Values: change in volume per atom, substitution energy and distance to the site's neighbours of 8 yttrium-doped crystals, obtained from PET-OMat-S calculations run in UPET.

\begin{tabular}{lrrrrr}
\hline
crystal & crystal structure & defect & change in volume (\%) & substitution energy (eV) & mean distance to neighbours (Å) \\
\hline
AcBa3 & P6\_3/mmc & Y-doped, cell of 24 atoms & -3.199 & 0.481 & 4.157 \\
SrAl4 & I4/mmm & Y-doped, cell of 25 atoms & -1.989 & 0.071 & 3.457 \\
LaCeRu4 & F-43m & Y-doped, cell of 24 atoms & 0.018 & 0.061 & 3.183 \\
LaAu & Cmcm & Y-doped, cell of 24 atoms & -1.188 & -0.038 & 3.135 \\
BaSb2O6 & P-31m & Y-doped, cell of 54 atoms & -3.381 & -0.079 & 2.489 \\
ZrTiO4 & P2/c & Y-doped, cell of 24 atoms & 2.507 & 1.558 & 2.362 \\
HfN & rock salt & Y-doped, cell of 32 atoms & 1.280 & 0.087 & 2.340 \\
Zr2HfTiO8 & I-4 & Y-doped, cell of 48 atoms & 1.384 & 1.163 & 2.229 \\
\hline
\end{tabular}

The substitution energy mostly rises with the change in volume per atom: a larger change in volume per atom tends to come with a higher substitution energy. Compare Y-doped LaCeRu4 and Y-doped AcBa3: the change in volume per atom is 0.018 % against -3.199 %, so larger for Y-doped LaCeRu4, but the substitution energy of Y-doped LaCeRu4, 0.061 eV, is lower than the 0.481 eV of Y-doped AcBa3. At the extremes of substitution energy stand Y-doped ZrTiO4 with 1.558 eV and Y-doped BaSb2O6 with -0.079 eV. The 3 crystals that contain oxygen average 0.881 eV in substitution energy, the others 0.132 eV. Defects are neutral, and the pure elements serve as the source and sink of atoms.